Computed volume per atom and density of crystals that contain nitrogen

For each of 11 crystals that contain nitrogen, the table gives the volume per atom and density as calculated with PBEsol in VASP.

```
crystal    structure  volume per atom (Å³)  density (g/cm³)
Ba2ZnN2       I4/mmm                  22.2             5.52
Hf2Nb3N5        R-3m                  10.8            10.83
Zr2CN           Fmmm                  12.3             7.04
In4AsPN2       I-42m                  20.6             5.99
AlGa2SbN2       P3m1                  15.7             5.58
Ge3Sn3P7N        P-6                  25.0             3.82
Zr4Al2CN       P-31m                  16.5             5.59
Hf2TiN3         C2/m                  10.7            11.51
YSc2AlN4       I-4m2                  11.5             4.73
CuAsN2            C2                  11.5             6.02
Hf3CrN4       P4/mmm                  10.8            12.33
```

The volume per atom and the density tend to move in opposite directions in this set. An exception to this is In4AsPN2. Its volume per atom (20.6 Å³) is larger than that of YSc2AlN4 (11.5 Å³), yet its density (5.99 g/cm³) is higher than the 4.73 g/cm³ of YSc2AlN4. I find In4AsPN2 to be denser than YSc2AlN4 although each of its atoms takes up more room. Its heavier atoms account for this: the mean atomic mass is 74 u for In4AsPN2 and 33 u for YSc2AlN4.